A table of maximum shift of a host atom, defect formation energy and outward shift of the neighbours for zirconium vacancies

Let me start with what is in the table: 17 zirconium vacancies and their maximum shift of a host atom, defect formation energy and outward shift of the neighbours, each value from a MACE 0.3.16 calculation with MACE-MPA-0+D3(BJ).

\begin{tabular}{lrrrrr}
\hline
crystal & crystal structure & defect & max. shift of a host atom (Å) & defect formation energy (eV) & mean outward shift of neighbours (Å) \\
\hline
ZrSnSe2S2 & P3m1 & Zr vacancy, cell of 23 atoms & 1.2 & 6.4 & 0.2 \\
ZrHfSe2S2 & P3m1 & Zr vacancy, cell of 23 atoms & 1.2 & 6.5 & 0.2 \\
ZrHfSe3S & P3m1 & Zr vacancy, cell of 23 atoms & 1.1 & 6.6 & 0.2 \\
ZrTi3O8 & Pmm2 & Zr vacancy, cell of 47 atoms & 1.0 & 13.2 & 0.3 \\
ZrSnS4 & P3m1 & Zr vacancy, cell of 23 atoms & 1.0 & 6.6 & 0.0 \\
ZrHf2SeS5 & P3m1 & Zr vacancy, cell of 35 atoms & 0.9 & 6.6 & 0.0 \\
ZrHfO4 & Pc & Zr vacancy, cell of 23 atoms & 0.8 & 15.7 & 0.2 \\
ZrO2 & Pca2\_1 & Zr vacancy, cell of 23 atoms & 0.7 & 4.9 & 0.2 \\
Sr2ZrTiO6 & I4/m & Zr vacancy, cell of 39 atoms & 0.6 & 15.1 & 0.0 \\
Zr3HfO8 & P-42m & Zr vacancy (site 1 of 2), cell of 23 atoms & 0.5 & 16.0 & 0.3 \\
ZrGeO4 & I4\_1/a & Zr vacancy, cell of 23 atoms & 0.5 & 16.4 & 0.2 \\
Zr3GeO8 & Cmmm & Zr vacancy (site 1 of 2), cell of 23 atoms & 0.4 & 15.3 & 0.2 \\
ZrTiO4 & I-4m2 & Zr vacancy, +1.6\% biaxial strain in the (001) plane, cell of 29 atoms & 0.3 & 15.3 & 0.1 \\
ZrHfTeO3 & – & Zr vacancy, sheet, cell of 23 atoms & 0.3 & 3.3 & 0.1 \\
Zr3Ge3N8 & R-3m & Zr vacancy (6-fold site), cell of 27 atoms & 0.2 & 7.7 & 0.2 \\
Ba2ZrTiO6 & Fm-3m & Zr vacancy, cell of 39 atoms & 0.2 & 14.9 & 0.1 \\
ZrSO & P4/nmm & Zr vacancy, cell of 47 atoms & 0.1 & 6.2 & 0.1 \\
\hline
\end{tabular}

Sorting these crystals by defect formation energy tells us nothing clear about their outward shift of the neighbours. The 6 crystals that contain sulfur have a mean defect formation energy of 6.5 eV, and the rest a mean of 12.5 eV. In defect formation energy, the Zr vacancy in ZrHfSe2S2 and the Zr vacancy in ZrSnS4 are almost level, 6.5 eV against 6.6 eV. In outward shift of the neighbours they are clearly apart, 0.2 Å against 0.0 Å. Here we treat the defects as neutral, and the energies assume atoms are exchanged with the pure elements.